# Table of volume per atom and maximum zone-centre phonon frequency without LO shift for crystals that contain zinc

This table gives the volume per atom and maximum zone-centre phonon frequency without LO shift for 7 crystals that contain zinc. The values come from calculations with PBE+U, done in VASP. The mean atomic mass is not a result of the calculations. It follows from the formula.

```
crystal         mean atomic mass (u)  volume per atom (Å³)  max. phonon at Γ, no LO shift (cm⁻¹)
Zn2TeSe (P3m1)                  84.3                26.188                                 198.1
ZnHgSeS (P3m1)                  94.3                24.698                                 257.2
ZnPbSeS (P3m1)                  95.9                28.136                                 265.8
ZnF2 (rutile)                   34.5                11.610                                 493.0
ZnCdO2 (P3m1)                   52.4                14.257                                 525.3
MgZnO2 (P3m1)                   30.4                11.939                                 527.3
Zn6WO8 (Fm-3m)                  46.9                10.826                                 586.0
```

The maximum zone-centre phonon frequency without LO shift is highest for Zn6WO8, with 586.0 cm⁻¹. It is lowest for Zn2TeSe, with 198.1 cm⁻¹. The table shows an inverse link. A larger volume per atom mostly comes with a lower maximum zone-centre phonon frequency without LO shift. Compare ZnPbSeS with Zn2TeSe. The volume per atom is larger for ZnPbSeS (28.136 Å³) than for Zn2TeSe (26.188 Å³). Still, the maximum zone-centre phonon frequency without LO shift of ZnPbSeS is higher, at 265.8 cm⁻¹ against 198.1 cm⁻¹. The maximum zone-centre phonon frequency without LO shift averages 240.4 cm⁻¹ over the 3 crystals that contain selenium. Over the rest it averages 532.9 cm⁻¹.